## Surface energy and minimum direct gap across films that contain oxygen

Below are surface energy and minimum direct gap of 16 films that contain oxygen. All values come from r2SCAN calculations in VASP.

```
crystal          crystal structure    film  surface energy (J/m²)  minimum direct gap (eV)
Li3Al2GaO6(010)               C2/m   4.3 Å                  2.393                    3.083
AlAgO2(010)                 Pna2_1   6.9 Å                  1.572                    1.498
HfSiO4(110)               I4_1/amd   9.3 Å                  1.528                    5.101
TiSiO4(010)                 Pmc2_1  15.3 Å                  1.430                    3.538
MgZnO2(11-20)                 P3m1   6.5 Å                  1.353                    2.742
HfSnO4(100)                   Cmmm  10.1 Å                  1.279                    1.782
SnSiO4(010)                   Cmmm   6.4 Å                  1.231                    2.331
Mg5ZnO6(100)                  C2/m   6.3 Å                  1.084                    3.845
ScIn2Cu3O6(010)               C2/m   9.8 Å                  1.060                    0.871
YPO4(110)                 I4_1/amd   4.9 Å                  1.058                    5.073
YVO4(001)                   I4_1/a  11.1 Å                  0.843                    3.091
K2Zn6O7(100)              P4_2/mnm  10.8 Å                  0.767                    1.568
V2O5(010)                     Pmmn  17.5 Å                  0.764                    1.699
PbSbAsO6(11-20)               P312   5.2 Å                  0.730                    3.588
TiO2(110)                   rutile   6.5 Å                  0.547                    2.801
ZnSn2O3(100)                  C2/m   8.9 Å                  0.457                    2.384
```

Of the crystals listed, Li3Al2GaO6(010) has the highest surface energy (2.393 J/m²) and ZnSn2O3(100) the lowest surface energy (0.457 J/m²). The surface energy and the minimum direct gap show no clear relation in this table.